### Point defects in crystals that contain tellurium and their maximum shift of a host atom, defect formation energy and outward shift of the neighbours

This table gives maximum shift of a host atom, defect formation energy and outward shift of the neighbours for 6 point defects in crystals that contain tellurium. The values are not measured. They were calculated with PBE+D4, using CP2K 2026.2.

```
crystal	crystal structure	defect	max. shift of a host atom (Å)	defect formation energy (eV)	mean outward shift of neighbours (Å)
Cd3Hg2Te3Se2	R3m	Se vacancy (next to 1 Cd and 3 Hg), cell of 29 atoms	1.809	1.4	-0.07
Cd8Te6SeS	Pmm2	Te vacancy (site 3 of 3), cell of 31 atoms	0.941	2.3	-0.27
ZnCd2Te2Se	P3m1	Zn vacancy, cell of 23 atoms	0.447	2.2	-0.20
Cd5HgTe3S3	Pm	Cd vacancy (site 2 of 5), cell of 23 atoms	1.258	2.3	-0.37
Cd4Te2SeS	R3m	S-on-Se antisite, cell of 32 atoms	0.107	-0.2	-0.08
BiSb3Te6	Cm	Sb vacancy (site 2 of 3), cell of 29 atoms	0.309	1.3	-0.11
```

Of all crystals in the table, the Se vacancy in Cd3Hg2Te3Se2 has the largest outward shift of the neighbours and the Cd vacancy in Cd5HgTe3S3 the smallest. When the crystals are compared by outward shift of the neighbours, those with a larger outward shift of the neighbours mostly have a lower defect formation energy. The tendency does not hold for the Se vacancy in Cd3Hg2Te3Se2 and the S-on-Se antisite in Cd4Te2SeS. For the Se vacancy in Cd3Hg2Te3Se2, the outward shift of the neighbours is −0.07 Å and the defect formation energy is 1.4 eV. For the S-on-Se antisite in Cd4Te2SeS, they are −0.08 Å and −0.2 eV. So the Se vacancy in Cd3Hg2Te3Se2 has the larger outward shift of the neighbours but the higher defect formation energy. For the 3 crystals that contain sulfur, the mean outward shift of the neighbours is −0.24 Å, compared with −0.13 Å for the others. Each defect is neutral, and its energy is counted relative to the pure elements, which supply or take up the exchanged atoms.